# Computed surface energy, work function and mean nearest-neighbour distance of films with (100) faces that contain palladium

We calculated the surface energy, work function and mean nearest-neighbour distance of 10 films with (100) faces that contain palladium. The method was PBEsol, and the program was the unnamed code. The results are in the table.

```
crystal          crystal structure   film  surface energy (J/m²)  work function (eV)  mean nearest-neighbour distance (Å)
Co3Pd2PtO6(100)               C2/m  9.8 Å                  1.814                 4.9                                1.897
Pd4S(100)                  P-42_1c  7.7 Å                  1.567                 4.9                                2.268
NiPd2IrGe2(100)             P4/nmm  7.4 Å                  1.600                 4.8                                2.418
Co4Pd3(100)                   C2/m  5.2 Å                  2.274                 4.8                                2.464
ScPd7As2(100)               I4/mmm  4.0 Å                  1.470                 4.5                                2.482
InNiPdSb(100)               Pmn2_1  5.5 Å                  1.193                 4.3                                2.530
ScZnPd(100)                   Cmcm  6.4 Å                  1.614                 4.0                                2.635
BaPdSiGe2(100)                I4mm  9.0 Å                  0.867                 3.7                                2.650
Ta8Pd(100)                  I4/mmm  4.8 Å                  3.223                 3.9                                2.698
Hf2Pd(100)                  I4/mmm  6.5 Å                  2.208                 3.5                                2.720
```

We saw a tendency in the table. Where the mean nearest-neighbour distance was larger, the work function was mostly smaller. Compare Ta8Pd(100) with BaPdSiGe2(100). The mean nearest-neighbour distance of Ta8Pd(100) was 2.698 Å, that of BaPdSiGe2(100) was 2.650 Å. The work function came to 3.9 eV and 3.7 eV. So the work function of Ta8Pd(100) was larger, against the tendency. The largest mean nearest-neighbour distance belonged to Hf2Pd(100). It came to 2.720 Å. The smallest belonged to Co3Pd2PtO6(100), at 1.897 Å.